For 8 crystals that contain arsenic I computed the formation energy and mean nearest-neighbour distance with r2SCAN in VASP. The table gives the results. The mean atomic mass is taken from the formula and is not an output of the calculations.

| crystal | structure | formation energy (eV/atom) | mean nearest-neighbour distance (Å) | mean atomic mass (u) |
|---|---|---|---|---|
| Al6GaAs6N | Cm | -0.62 | 2.2942 | 50 |
| Ga3BAs4 | P3m1 | -0.20 | 2.3111 | 65 |
| Ga5As4N | Imm2 | -0.36 | 2.2609 | 66 |
| Nb4AsP3 | Pmm2 | -1.02 | 2.5472 | 67 |
| GaIn5As3N3 | P3m1 | 0.19 | 2.5044 | 76 |
| Ta2Nb4AsP5 | Cm | -1.01 | 2.5394 | 80 |
| MgScTaAs | Pmmn | -0.16 | 2.6309 | 81 |
| Al2InBiAs2 | P3m1 | -0.28 | 2.5683 | 88 |

The mean nearest-neighbour distance and the mean atomic mass tend to go together: a larger mean nearest-neighbour distance mostly comes with a higher mean atomic mass. One exception is Al6GaAs6N: its mean nearest-neighbour distance is larger than that of Ga5As4N (2.2942 Å against 2.2609 Å), yet its mean atomic mass is lower (50 u against 66 u). The largest mean nearest-neighbour distance I found is that of MgScTaAs (2.6309 Å). The smallest mean nearest-neighbour distance is that of Ga5As4N (2.2609 Å).